## Density of states near the Fermi level and degree of spin polarisation near the Fermi level of crystals that contain nickel

For 13 crystals that contain nickel the density of states near the Fermi level and degree of spin polarisation near the Fermi level were computed with r2SCAN, using VASP, and the results are listed below. For the structures themselves, a relaxation with PBEsol was done first, and these calculations start from it. The average atomic mass is just a consequence of the composition, so it is not an output of the calculations.

| crystal | structure | mean atomic mass (u) | DOS within 0.2 eV of the Fermi level (states/eV per atom) | degree of spin polarisation (%) |
|---|---|---|---|---|
| CoNi2PtB2 | Fmm2 | 65.5 | 0.553 | 11 |
| In2CoNi2 | P3m1 | 81.2 | 0.569 | 19 |
| Al4CoNiRh2 | P4/mmm | 53.9 | 0.406 | 31 |
| MnCo2NiB4 | Pm | 34.3 | 0.297 | 45 |
| GaCo2NiN | P4/mmm | 52.1 | 0.482 | 52 |
| NiAg | P3m1 | 83.3 | 0.730 | 59 |
| Co2NiCu2 | P3m1 | 60.7 | 0.702 | 60 |
| GaNi3 | Cu3Au type | 61.5 | 0.598 | 61 |
| CoNi2Cu | F-43m | 60.0 | 0.820 | 64 |
| Co2NiPt | P4mm | 92.9 | 0.809 | 69 |
| Co4Ni3Cu | P-4m2 | 59.4 | 1.009 | 72 |
| FeNi4Pt | P3m1 | 80.9 | 1.097 | 73 |
| FeNi | CsCl type | 57.3 | 1.240 | 78 |

The degree of spin polarisation near the Fermi level is highest for FeNi, with 78 %, and lowest for CoNi2PtB2, with 11 %. In most cases, a crystal whose degree of spin polarisation near the Fermi level is higher also has a density of states near the Fermi level that is higher. MnCo2NiB4 goes against this. Its degree of spin polarisation near the Fermi level is higher than that of CoNi2PtB2 (45 % against 11 %), yet its density of states near the Fermi level is lower (0.297 states/eV per atom against 0.553 states/eV per atom). A similar case is GaCo2NiN against In2CoNi2. The degree of spin polarisation near the Fermi level of GaCo2NiN is higher (52 % versus 19 %), but its density of states near the Fermi level of 0.482 states/eV per atom is lower than the 0.569 states/eV per atom of In2CoNi2. If you take only the 9 crystals that contain cobalt, their mean degree of spin polarisation near the Fermi level is 47 %. For the others it is 68 %.